### Crystals that contain nitrogen: minimum direct gap and formation energy

I calculated the minimum direct gap and formation energy of 14 crystals that contain nitrogen with PBE in CP2K 2026.2, and the table below lists the results.

```
crystal             minimum direct gap (eV)  formation energy (eV/atom)
Y2Sc2InN5 (I4/mmm)                      0.3                      -1.342
ScGaInN3 (I4mm)                         0.7                      -0.439
SrZrN2 (R-3m)                           0.7                      -1.370
Sc2Ga3InN6 (P3m1)                       0.9                      -0.580
Sc3InN4 (P2_1/m)                        0.9                      -1.389
SrMgZnN2 (P2/c)                         1.0                      -0.478
Sc8GaInN10 (P-1)                        1.1                      -1.480
Y2ScAlN4 (R3m)                          1.2                      -1.511
Sc3GaN4 (C2/m)                          1.3                      -1.466
Y3InN4 (R-3m)                           1.5                      -1.238
Al4GaInN6 (Cm)                          2.1                      -0.945
ScAl2InN4 (P-42m)                       2.5                      -1.042
AlNO4 (P6_3mc)                          4.1                      -0.690
AlN (rock salt)                         5.5                      -1.288
```

ScGaInN3 has the highest formation energy in the table (-0.439 eV/atom), and Y2ScAlN4 has the lowest formation energy (-1.511 eV/atom). There is no clear trend linking the minimum direct gap to the formation energy across these rows. Taking only the 3 crystals that contain yttrium, I get a mean formation energy of -1.364 eV/atom. The others give -1.015 eV/atom.